**Calculated electron affinity, band gap and ionisation energy for sheets that contain selenium**

What follows is a table of 7 sheets that contain selenium. The electron affinity, band gap and ionisation energy in it were calculated at the PBE+D3 level with GPAW. Before these calculations, the structures had been relaxed with a different method, PBE.

| crystal | electron affinity (eV) | band gap (eV) | ionisation energy (eV) |
|---|---|---|---|
| Sb2Se3 | 4.73 | 0.566 | 5.3 |
| Sb4SeS5 | 5.06 | 0.653 | 5.7 |
| Ga2In4Se3S3 | 4.37 | 1.510 | 5.9 |
| Sb2SeS2 | 5.06 | 0.722 | 5.8 |
| Sb4Se5S | 4.70 | 0.529 | 5.2 |
| Be2SnSe6O | 4.52 | 1.422 | 5.9 |
| BiSb5Se9 | 5.00 | 0.503 | 5.5 |

Ionisation energy and band gap broadly move in the same direction in this set: a higher ionisation energy tends to come with a larger band gap. Compare BiSb5Se9 with Sb2Se3. Although BiSb5Se9 has the higher ionisation energy, 5.5 eV against 5.3 eV, its band gap of 0.503 eV is smaller than that of Sb2Se3, 0.566 eV. Of all the entries, BiSb5Se9 has the smallest band gap (0.503 eV), while Ga2In4Se3S3 has the largest (1.510 eV).